## Distance to the site's neighbours and change in volume per atom of point defects in crystals that contain iron

Ran 10 point defects in crystals that contain iron in SevenNet with SevenNet-0. The table lists the resulting distance to the site's neighbours and change in volume per atom.

```
crystal      crystal structure                      defect  mean distance to neighbours (Å)  change in volume (%)
Sr2TiFeO6                Fm-3m  Ca-doped, cell of 40 atoms                           2.7544                -0.839
LiFeP                   P4/nmm                      25% Cr                           2.2640                 0.540
Fe4CoNi2Pt              P4/mmm  Ga-doped, cell of 32 atoms                           2.6618                 0.658
Fe3CoNiPt                 P4mm                    8.33% Al                           2.6239                 1.101
Fe3Co5Pd2                 P3m1                    11.1% Al                           2.6173                 1.197
KFe2As2                 I4/mmm  Pt-doped, cell of 25 atoms                           2.5847                 1.261
FeCo2Si                Heusler  Rh-doped, cell of 32 atoms                           2.5160                 1.405
BiFeO3                     R3c  Ta-doped, cell of 30 atoms                           2.0206                 2.816
Fe3CoNi2                  P3m1                    16.7% Pt                           2.6452                 3.036
Fe5Co2Ni2Pt               P4mm                      20% Au                           2.7353                 6.782
```

- The distance to the site's neighbours of Ca-doped Sr2TiFeO6 is the largest here, 2.7544 Å. That of Ta-doped BiFeO3 is the smallest, 2.0206 Å.
- No clear link between change in volume per atom and distance to the site's neighbours in this table.
- The 6 crystals that contain cobalt average 2.6332 Å in distance to the site's neighbours. The others average 2.4059 Å.